Computed volume per atom, formation energy and net spin moment per atom across crystals of space group C2/m

Calculations with PBE+U in VASP give the volume per atom, formation energy and net spin moment per atom shown here. The set holds 8 crystals of space group C2/m. The mean atomic mass is not a calculated result. It follows from the formula.

```
crystal,volume per atom (Å³),formation energy (eV/atom),mean atomic mass (u),net moment per atom (μB)
Li3FeNi2O6,8.92,-1.656,24.17,0.58
CaV4Cu3O12,10.15,-2.111,31.32,0.05
Li4V3SbO8,10.32,-2.233,26.90,0.12
Li4In3CoO8,10.76,-1.954,34.95,0.00
Fe2NiBi3O9,12.60,-1.524,62.75,0.00
V2CrAg3O6,12.83,-1.743,47.79,0.00
MnFe2F9,14.90,-2.678,28.13,1.17
Cs2Cr2Sb2O7,22.12,-1.887,55.79,0.00
```

Mean atomic mass and net spin moment per atom tend to move in opposite directions. Where the mean atomic mass is higher, the net spin moment per atom is mostly smaller. Not every crystal fits. MnFe2F9 has a higher mean atomic mass than Li3FeNi2O6 (28.13 u against 24.17 u), but a larger net spin moment per atom (1.17 μB against 0.58 μB). Group the crystals by whether they contain iron. There are 3 that do, with a mean net spin moment per atom of 0.58 μB. The others have a mean of 0.03 μB.